## Crystals of space group Cm that contain nitrogen: effective electron mass and effective hole mass

Listed here are 8 crystals of space group Cm that contain nitrogen with their effective electron mass and effective hole mass, calculated with rev-vdW-DF2 in VASP. The crystal structures had been relaxed beforehand with PBE. The column for mean atomic mass is derived from the formula alone.

```
crystal       electron mass (mₑ)  hole mass (mₑ)  mean atomic mass (u)
Al5GaN6                    0.286             0.7                 24.06
Y2Sc3GaN6                  0.271             0.5                 38.87
Y2Sc3AlN6                  0.243             0.5                 35.31
ScAl3In2N6                 0.242             1.2                 36.63
YAl2In2N5                  0.223             1.5                 44.25
ScAl2GaIn2N6               0.206             0.9                 40.19
ScAlGa2In2N6               0.166             0.7                 43.76
ScGa3In2N6                 0.141             0.5                 47.32
```

YAl2In2N5 and ScAlGa2In2N6 have nearly the same mean atomic mass, 44.25 u and 43.76 u. Their effective hole masses differ clearly, 1.5 mₑ against 0.7 mₑ. No clear relation between the mean atomic mass and the effective hole mass is apparent in these data. For the 5 crystals that contain gallium, the mean effective hole mass is 0.7 mₑ, against 1.1 mₑ for the rest.

These calculations do not show whether all of these crystals can be made. Some exist only on paper.